## Volume per atom and density for a set of crystals of space group I-43d

Here we consider 8 crystals of space group I-43d and report their volume per atom and density, which were calculated at the SevenNet-l3i5 level with SevenNet 0.13.0. The mean atomic mass is not a result of the calculations but follows directly from the chemical formula.

```
crystal	mean atomic mass (u)	volume per atom (Å³)	density (g/cm³)
Si3N4	20	9.749	3.41
Al	27	17.765	2.52
Zr3P4	57	17.599	5.36
Sn3N4	59	15.686	6.23
Zr3As4	82	19.465	6.99
Hf3N4	84	15.671	8.95
In	115	27.405	6.96
Sn	119	28.264	6.97
```

- In terms of volume per atom, the table spans from Si3N4, at 9.749 Å³, up to Sn, at 28.264 Å³.
- Crystals with a larger volume per atom tend to have a higher mean atomic mass as well.
- Not every pair follows this pattern. Although Al has a larger volume per atom than Hf3N4, 17.765 Å³ versus 15.671 Å³, its mean atomic mass of 27 u is lower than that of Hf3N4, which is 84 u.
- Averaged over the 3 crystals that contain nitrogen, the volume per atom is 13.702 Å³, while the remaining crystals average 22.100 Å³.